The table lists the band gap, volume per atom and density of 6 crystals that contain oxygen, calculated with PBEsol0 in VASP.

<table>
<tr><th>crystal</th><th>structure</th><th>band gap (eV)</th><th>volume per atom (Å³)</th><th>density (g/cm³)</th></tr>
<tr><td>Li2O</td><td>antifluorite</td><td>7.3</td><td>7.80</td><td>2.119</td></tr>
<tr><td>MgO</td><td>rock salt</td><td>7.4</td><td>9.08</td><td>3.684</td></tr>
<tr><td>Mg2ZnO3</td><td>I4/mmm</td><td>5.1</td><td>9.24</td><td>4.850</td></tr>
<tr><td>MgZnO2</td><td>P4/mmm</td><td>4.2</td><td>9.33</td><td>5.415</td></tr>
<tr><td>ZnO</td><td>rock salt</td><td>3.4</td><td>9.52</td><td>7.096</td></tr>
<tr><td>Mg2CdO3</td><td>I4/mmm</td><td>3.5</td><td>10.62</td><td>5.446</td></tr>
</table>

No crystal in the table exceeds the band gap of MgO (7.4 eV), and none falls below that of ZnO (3.4 eV). Where the band gap is larger, the density is mostly lower. A counterexample is MgO, whose band gap of 7.4 eV is larger than the 7.3 eV of Li2O, while its density, 3.684 g/cm³, is higher than the 2.119 g/cm³ found for Li2O. Among the crystals, 3 contain zinc. Their mean band gap is 4.2 eV, that of the others 6.1 eV.